Calculated transverse speed of sound, elastic constant C13, minimum optical phonon frequency and longitudinal speed of sound: crystals that contain zinc

For each of 16 crystals that contain zinc, the table gives transverse speed of sound, elastic constant C13, minimum optical phonon frequency and longitudinal speed of sound. These are PET-OMat-S+D3(BJ) results obtained with UPET 0.3.1.

| crystal | transverse speed of sound (km/s) | C13 (GPa) | min. optical phonon at Γ (cm⁻¹) | longitudinal speed of sound (km/s) |
|---|---|---|---|---|
| ZnSiN2 (R-3m) | 4.0 | 133 | 101.83 | 8.06 |
| Zn3BeSeS3 (R3m) | 3.0 | 44 | 82.04 | 5.48 |
| ZnAlGaSe4 (I-4) | 2.4 | 34 | 78.15 | 4.08 |
| Zn4TeSe2S (P-42m) | 2.3 | 50 | 60.82 | 4.31 |
| Zn2BeSeS2 (P3m1) | 2.9 | 44 | 57.78 | 5.43 |
| CsZnSb (P-6m2) | 1.9 | 6 | 55.21 | 3.13 |
| Zn4Te2SeS (P-42m) | 2.1 | 45 | 52.84 | 4.08 |
| MgZnSe2 (P3m1) | 2.1 | 37 | 49.74 | 4.37 |
| Zn3TeSe2 (I-4m2) | 2.1 | 47 | 49.53 | 4.05 |
| Zn3HgSeS3 (R3m) | 2.2 | 42 | 42.26 | 4.29 |
| ZnCdSe2 (P3m1) | 1.8 | 38 | 39.04 | 3.82 |
| Zn2HgS3 (R3m) | 2.2 | 47 | 35.03 | 4.32 |
| ZnCd2Te2Se (P3m1) | 1.6 | 30 | 22.58 | 3.37 |
| MgZnCd2Te4 (P3m1) | 1.6 | 27 | 22.24 | 3.32 |
| Zn3HgTe4 (P3m1) | 1.7 | 28 | 21.52 | 3.31 |
| MgZnCd3Te5 (R3m) | 1.5 | 28 | 18.26 | 3.25 |

Minimum optical phonon frequency ranges from 18.26 cm⁻¹ for MgZnCd3Te5 to 101.83 cm⁻¹ for ZnSiN2. The table shows a tendency toward a higher transverse speed of sound in crystals with a higher minimum optical phonon frequency. Compare CsZnSb and Zn2HgS3: minimum optical phonon frequency 55.21 cm⁻¹ against 35.03 cm⁻¹, transverse speed of sound 1.9 km/s against 2.2 km/s. Here the higher minimum optical phonon frequency comes with a transverse speed of sound that is lower. Mean minimum optical phonon frequency: 25.53 cm⁻¹ for the 4 crystals that contain cadmium, 57.23 cm⁻¹ for the rest.